The following table holds 10 crystals that contain nickel. For each of them the mean nearest-neighbour distance and Debye temperature were calculated with MACE-MPA-0, and the program used was MACE.

| crystal | structure | mean nearest-neighbour distance (Å) | elastic Debye temperature (K) |
|---|---|---|---|
| NiO | R-3m | 2.1246 | 661.6 |
| Al8Co4Ni2PtRh | I4/mmm | 2.4953 | 496.8 |
| YFeNi3Cu | P-6m2 | 2.5110 | 404.3 |
| MnFeNi2 | C2/m | 2.5124 | 469.1 |
| InCoNi | P3m1 | 2.5190 | 266.9 |
| Ni2Au | Immm | 2.5415 | 279.1 |
| Ni7Cu4PdSn4 | Pmmm | 2.6256 | 346.7 |
| Al5Ni | C2/m | 2.6609 | 369.3 |
| Ni2AuSn | P4/mmm | 2.7109 | 257.6 |
| NiPd2Sn4 | Cm | 2.7178 | 235.1 |

The Debye temperature is highest for NiO, at 661.6 K, and lowest for NiPd2Sn4, at 235.1 K. As a rule of thumb, a larger mean nearest-neighbour distance goes with a lower Debye temperature in this table, with some exceptions.

One exception: Al5Ni has a larger mean nearest-neighbour distance than InCoNi (2.6609 Å against 2.5190 Å), while its Debye temperature is higher (369.3 K against 266.9 K). The mean nearest-neighbour distance hardly differs between MnFeNi2 (2.5124 Å) and InCoNi (2.5190 Å). Their Debye temperatures, however, are quite different, 469.1 K against 266.9 K. Splitting the table in two, we find a mean Debye temperature of 279.8 K for the 3 crystals that contain tin and of 421.0 K for the rest.